The table below gives net spin moment per atom and work function for 17 films with (11-20) faces, calculated with PBE using VASP. All crystal structures were first relaxed with PBEsol, and the calculations were then done on those structures.

```
crystal          crystal structure                    film  net moment per atom (μB)  work function (eV)
FeCo(11-20)                   R-3m                   7.5 Å                      2.15                4.10
CrTe(11-20)              NiAs type                   8.1 Å                      1.88                4.23
FeNi(11-20)                   R-3m                   7.4 Å                      1.69                4.24
VSe(11-20)                       –  7 Å, Se at the surface                      1.06                4.31
V2SeS(11-20)                     –   7 Å, S at the surface                      1.05                4.39
TiMnSb2(11-20)                   –  8 Å, Ti at the surface                      0.94                4.09
Co2Cu3Ru(11-20)                  –  7 Å, Ru at the surface                      0.84                4.48
CoCu(11-20)                      –  7 Å, Co at the surface                      0.81                4.42
V2PSe(11-20)                     –   7 Å, P at the surface                      0.79                4.83
Co2NiCu3(11-20)                  –  7 Å, Ni at the surface                      0.61                4.42
MnNiSb2(11-20)                   –  8 Å, Ni at the surface                      0.57                4.73
NiPd(11-20)                   R-3m                   8.0 Å                      0.56                4.66
MnPtSb2(11-20)                   –  8 Å, Pt at the surface                      0.56                4.85
Co3Ge2(11-20)                P-6m2                   7.8 Å                      0.46                4.80
AlCo2Cu3(11-20)                  –  7 Å, Al at the surface                      0.40                4.25
TaVN2(11-20)                 P-6m2                   8.5 Å                      0.16                4.08
KTiSe2(11-20)                  R3m                   5.6 Å                      0.07                3.20
```

We see no clear connection between the net spin moment per atom and the work function of these crystals. FeCo(11-20) has the largest net spin moment per atom in the table, at 2.15 μB. The smallest net spin moment per atom belongs to KTiSe2(11-20), at 0.07 μB.